Computed mean nearest-neighbour distance, formation energy and basal-plane lattice thermal conductivity at 300 K for crystals that contain zinc

Here are 8 crystals that contain zinc, each with its mean nearest-neighbour distance, formation energy and basal-plane lattice thermal conductivity at 300 K as calculated using PET-OMAD-S+D3(BJ) in UPET 0.3.1.

```
crystal     structure  mean nearest-neighbour distance (Å)  formation energy (eV/atom)  basal-plane lattice thermal conductivity at 300 K (W/(m K))
Zn2SiGeP4         I-4                                2.269                      -0.232                                                           36
Zn2SiGeAs4        I-4                                2.374                      -0.096                                                           19
ZnTe         wurtzite                                2.596                      -0.310                                                           17
Zn2SiGeSb4        I-4                                2.574                       0.098                                                           14
Zn5Te2Se2S        R3m                                2.417                      -0.498                                                           10
Cu2ZnSnSe4      I-42m                                2.388                      -0.298                                                            7
ZnAl2Se4          I-4                                2.394                      -0.739                                                            7
MgZnHgS3         P3m1                                2.374                      -0.842                                                            2
```

Zn2SiGeP4 has the highest basal-plane lattice thermal conductivity at 300 K in the table, 36 W/(m K), and MgZnHgS3 the lowest basal-plane lattice thermal conductivity at 300 K, 2 W/(m K). On the whole, crystals with a higher basal-plane lattice thermal conductivity at 300 K also have a higher formation energy, though the rule is not strict. The trend is not without exceptions. The basal-plane lattice thermal conductivity at 300 K of Zn2SiGeP4 is higher than that of Zn2SiGeSb4, 36 W/(m K) compared with 14 W/(m K), but the formation energy of Zn2SiGeP4 is lower: -0.232 eV/atom against 0.098 eV/atom.